The table below lists the effective electron mass and effective hole mass of 6 crystals that contain scandium, all calculated with vdW-DF in SIESTA. The geometries were taken from an earlier relaxation with PBE.

| crystal | structure | electron mass (mₑ) | hole mass (mₑ) |
|---|---|---|---|
| La2YScO6 | P3m1 | 1.4 | 2.86 |
| YSc2AlN4 | I4/mmm | 0.3 | 0.38 |
| ScNbO4 | P2_1/c | 0.8 | 1.00 |
| YSc2InN4 | I-4m2 | 0.3 | 0.34 |
| LuScGe2O7 | C2 | 0.5 | 2.71 |
| YScBi2O6 | P3m1 | 0.5 | 0.58 |

The effective hole mass ranges from 0.34 mₑ for YSc2InN4 up to 2.86 mₑ for La2YScO6. The effective electron mass and the effective hole mass tend to rise together: where the effective electron mass is larger, the effective hole mass is mostly larger too. ScNbO4 and LuScGe2O7 go against this: ScNbO4 has the larger effective electron mass of the two (0.8 mₑ against 0.5 mₑ), yet its effective hole mass is smaller (1.00 mₑ against 2.71 mₑ).